## Table of elastic constant C11 and shear modulus for crystals that contain sodium

Below are the elastic constant C11 and shear modulus of 14 crystals that contain sodium. All values come from calculations with MACE-MPA-0 in MACE 0.3.16.

<table>
<tr><th>crystal</th><th>structure</th><th>C11 (GPa)</th><th>shear modulus (GPa)</th></tr>
<tr><td>Na2Li4InSb</td><td>R-3m</td><td>52</td><td>17.75</td></tr>
<tr><td>Na2Mn2BiAs</td><td>P4mm</td><td>52</td><td>15.95</td></tr>
<tr><td>NaTa2BiO6</td><td>Fm-3m</td><td>359</td><td>71.84</td></tr>
<tr><td>NaSbO3</td><td>cubic perovskite</td><td>330</td><td>99.62</td></tr>
<tr><td>NaNbO3</td><td>R-3</td><td>169</td><td>35.60</td></tr>
<tr><td>NaCu3O2</td><td>R-3m</td><td>87</td><td>6.14</td></tr>
<tr><td>NaLi3Nb2Sb2O12</td><td>R3</td><td>229</td><td>85.33</td></tr>
<tr><td>Na5Ag3O4</td><td>I4/mmm</td><td>60</td><td>25.48</td></tr>
<tr><td>NaLi3</td><td>Fm-3m</td><td>12</td><td>4.46</td></tr>
<tr><td>Na6CS</td><td>P-6m2</td><td>32</td><td>5.13</td></tr>
<tr><td>NaLi4Ag3S4</td><td>P-43m</td><td>68</td><td>15.60</td></tr>
<tr><td>Na2PtH6</td><td>Fm-3m</td><td>56</td><td>19.40</td></tr>
<tr><td>NaPbO2</td><td>P4/mmm</td><td>126</td><td>48.45</td></tr>
<tr><td>NaLuBiI</td><td>P4/mmm</td><td>67</td><td>18.78</td></tr>
</table>

Of the crystals in the table, NaTa2BiO6 has the highest elastic constant C11 (359 GPa) and NaLi3 has the lowest elastic constant C11 (12 GPa). The shear modulus mostly follows the elastic constant C11: crystals with a higher elastic constant C11 generally show a higher shear modulus. The trend does not hold for NaCu3O2 and Na2PtH6. Although NaCu3O2 has the higher elastic constant C11, 87 GPa compared with 56 GPa, its shear modulus of 6.14 GPa is lower than that of Na2PtH6, 19.40 GPa. Among the crystals, 7 contain oxygen. Their mean elastic constant C11 is 194 GPa, while the other crystals have a mean of 48 GPa.